## Computed effective electron mass and minimum direct gap for crystals that contain aluminium

This table brings together 11 crystals that contain aluminium and their effective electron mass and minimum direct gap. The numbers come from HSE06 calculations run in the unnamed plane-wave code.

| crystal | structure | electron mass (mₑ) | minimum direct gap (eV) |
|---|---|---|---|
| AlGaIn2Sb4 | R3m | 0.040 | 0.427 |
| Al2GaSbAs2 | P3m1 | 0.081 | 0.651 |
| AlGaIn2S4 | I-42m | 0.192 | 0.676 |
| AlGa3Sb3P | Pmm2 | 0.152 | 0.852 |
| AlTlCu2SeS3 | P1 | 0.172 | 1.178 |
| AlGa2Au3O6 | C2/m | 0.459 | 1.703 |
| AlInCu2SeS3 | P1 | 0.196 | 1.927 |
| AlCu2BSe4 | I-4 | 0.239 | 2.648 |
| AlAgS2 | P3m1 | 0.216 | 2.936 |
| Sc2Al2InN5 | C2/m | 0.525 | 3.239 |
| AlAgO2 | R-3m | 0.515 | 4.188 |

Looking down the minimum direct gap column, the largest value belongs to AlAgO2 (4.188 eV) and the smallest to AlGaIn2Sb4 (0.427 eV). If you sort the crystals by effective electron mass, the minimum direct gap generally climbs along with it, if not at every single step.

AlGa2Au3O6 goes against this: its effective electron mass is larger than that of AlAgS2 (0.459 mₑ against 0.216 mₑ), yet its minimum direct gap is smaller (1.703 eV against 2.936 eV). The mean minimum direct gap is 0.862 eV among the 5 crystals that contain gallium, compared with 2.686 eV among the rest.